**Crystals of space group P4/mbm that contain tin: lattice parameter a, density and density of states near the Fermi level**

This table holds calculated lattice parameter a, density and density of states near the Fermi level for 8 crystals of space group P4/mbm that contain tin. The method is PBE, the program VASP. Mean atomic masses are taken from the formulas, not from the calculations.

```
crystal   mean atomic mass (u)  a (Å)  density (g/cm³)  DOS within 0.2 eV of the Fermi level (states/eV per atom)
Li2Sc2Sn                    45  6.722              3.7                                                      1.242
Sc2Al2Sn                    53  7.059              4.2                                                      0.461
Mg2Ni2Sn                    57  6.569              5.6                                                      0.605
Ga2Ni2Sn                    75  7.257              8.1                                                      0.436
Sc2Ag2Sn                    85  7.632              6.7                                                      0.534
Ge2Sn3                     100  8.021              6.7                                                      0.490
Hf2Ni2Sn                   119  7.081             11.6                                                      0.438
Sc2Au2Sn                   121  7.656              9.6                                                      0.446
```

The lattice parameter a is largest for Ge2Sn3 and smallest for Mg2Ni2Sn, at 8.021 Å and 6.569 Å. Crystals with a larger lattice parameter a mostly have a higher mean atomic mass as well. One exception is Sc2Ag2Sn. Its lattice parameter a is larger than that of Hf2Ni2Sn, 7.632 Å against 7.081 Å, but its mean atomic mass is lower, 85 u against 119 u.